# Computed interlayer binding energy and band gap for a set of sheets that contain bismuth

The following table collects interlayer binding energy and band gap for 10 sheets that contain bismuth. These are calculated values, obtained with PBE+D3(BJ) using Quantum ESPRESSO.

| crystal | form | binding energy of the two layers (J/m²) | band gap (eV) |
|---|---|---|---|
| Bi2S3 | turned 180°, S over S | 0.19 | 1.0 |
| Bi2TeSe2 | turned 180°, Se over Se | 0.21 | 0.9 |
| BiSbS3 | parallel, S over Bi | 0.31 | 0.7 |
| Bi2Te3 | turned 180°, Te over a deeper Te | 0.41 | 0.7 |
| Bi2Se2S | turned 180°, Se over Bi | 0.37 | 0.6 |
| Bi2Te2Se | turned 180°, Te over Bi | 0.40 | 0.6 |
| BiSbTe2S | turned 180°, Te over Sb | 0.41 | 0.6 |
| BiSbTe3 | turned 180°, Te over a deeper Te | 0.44 | 0.5 |
| BiSbTe2Se | turned 180°, Te over Sb | 0.42 | 0.5 |
| InBiPBr | turned 180°, Bi over P | 0.46 | 0.0 |

The band gap ranges from 0.0 eV for InBiPBr to 1.0 eV for Bi2S3. Crystals with a higher interlayer binding energy tend to have a smaller band gap. We should not read too much into this tendency. For Bi2Te3 the interlayer binding energy is 0.41 J/m² and for Bi2Se2S it is 0.37 J/m², so Bi2Te3 has the higher interlayer binding energy. Its band gap, however, is larger, at 0.7 eV against 0.6 eV.